Here are the density of states near the Fermi level, mean nearest-neighbour distance, surface energy and work function I calculated for 6 films with (001) faces, using r2SCAN as implemented in VASP.

| crystal | crystal structure | film | DOS within 0.2 eV of the Fermi level (states/eV per atom) | mean nearest-neighbour distance (Å) | surface energy (J/m²) | work function (eV) |
|---|---|---|---|---|---|---|
| YSe(001) | rock salt | 11.4 Å | 0.457 | 2.8782 | 0.47 | 2.81 |
| LaGa2(001) | Imma | 4.2 Å | 0.955 | 2.7694 | 1.16 | 2.88 |
| CuAg(001) | C2/m | 8.6 Å | 0.299 | 2.5706 | 1.18 | 4.41 |
| Ti2VN3(001) | I4/mmm | 6.3 Å | 0.490 | 2.0291 | 1.21 | 2.89 |
| Zr(001) | fcc | 11.3 Å | 1.708 | 3.1036 | 1.49 | 3.80 |
| Ti2AlCu(001) | P2_1/m | 22.5 Å | 1.003 | 2.6256 | 2.55 | 4.12 |

Of all the crystals in the table, Zr(001) has the highest density of states near the Fermi level, at 1.708 states/eV per atom, while CuAg(001) has the lowest, at 0.299 states/eV per atom. The density of states near the Fermi level follows the surface energy fairly well, in the sense that crystals whose surface energy is higher mostly have a higher density of states near the Fermi level too. CuAg(001) and YSe(001) go against the trend. With a surface energy of 1.18 J/m², CuAg(001) lies above YSe(001) at 0.47 J/m², while its density of states near the Fermi level is lower, at 0.299 states/eV per atom against 0.457 states/eV per atom. LaGa2(001) and CuAg(001) have nearly the same surface energy, 1.16 J/m² and 1.18 J/m², yet their densities of states near the Fermi level differ clearly, at 0.955 states/eV per atom and 0.299 states/eV per atom.